I ran 12 crystals of three elements through SIESTA 5.4.2 at the LDA level. The table gives their densities of states near the Fermi level. I didn't relax the structures with the method used here. They had been relaxed with r2SCAN beforehand. The mean atomic mass follows from the formula alone. The calculations don't give it.

| crystal | structure | mean atomic mass (u) | DOS within 0.2 eV of the Fermi level (states/eV per atom) |
|---|---|---|---|
| TiNbN2 | I4_1/amd | 42.2 | 0.45 |
| VSiGe | F222 | 50.6 | 0.59 |
| ZrNiSi2 | Pmn2_1 | 51.5 | 0.30 |
| NbMoN2 | Pmma | 54.2 | 0.45 |
| Al3CuRu2 | Cmmm | 57.8 | 0.32 |
| TiPtSi4 | Amm2 | 59.2 | 0.51 |
| Y4HfN5 | I4/m | 60.4 | 0.14 |
| NiCu3Ru | I4mm | 70.1 | 0.98 |
| TiIrSi2 | P2_1/m | 74.1 | 0.54 |
| In4NiAg | P4/mmm | 104.3 | 0.39 |
| TaNbMo4 | Cmmm | 109.6 | 0.45 |
| Nb3W2Mo2 | Fmm2 | 119.8 | 0.67 |

In this set, mean atomic mass and density of states near the Fermi level look unrelated. The density of states near the Fermi level ranges from 0.14 states/eV per atom for Y4HfN5 to 0.98 states/eV per atom for NiCu3Ru.